For 13 films with (100) faces that contain germanium, we calculated work function and density of states near the Fermi level with PBE in CP2K. The results are in the table. The structures were relaxed beforehand with PBEsol.

```
crystal           crystal structure                    film  work function (eV)  DOS within 0.2 eV of the Fermi level (states/eV per atom)
BaMgGe(100)                  P4/nmm                   9.3 Å               2.556                                                       0.28
Ca2Pd2Ge(100)                  Fdd2                   9.9 Å               3.457                                                       0.65
LaPd2Ge2(100)                I4/mmm                   6.5 Å               3.747                                                       0.87
LaCu2Ge2(100)                I4/mmm                   6.3 Å               3.867                                                       0.55
VNi4Si2Ge(100)                    –   9 Å, V at the surface               4.239                                                       0.65
TiNiGe2(100)                 Pmn2_1                   7.8 Å               4.258                                                       0.60
TiNbSi3Ge(100)                   C2                   8.4 Å               4.349                                                       0.56
TiTaSi2Ge2(100)                  C2                   6.4 Å               4.402                                                       0.53
WSiGe(100)                     C2/m                  12.4 Å               4.606                                                       0.45
Ni2SiGe(100)                   P2_1                   4.6 Å               4.618                                                       0.41
Pd2W5Si5Ge3(100)                  –  8 Å, Pd at the surface               4.632                                                       0.70
Si4GeC(100)                    Imm2                   7.2 Å               4.697                                                       0.27
MoGe2(100)                     Pnma                   6.3 Å               4.738                                                       0.63
```

In this set, the density of states near the Fermi level does not follow the work function in any clear way. With 4.632 eV and 4.697 eV, Pd2W5Si5Ge3(100) and Si4GeC(100) are nearly equal in work function. Their density of states near the Fermi level is not: 0.70 states/eV per atom versus 0.27 states/eV per atom. In work function, BaMgGe(100) sits at the bottom with 2.556 eV. MoGe2(100) sits at the top with 4.738 eV.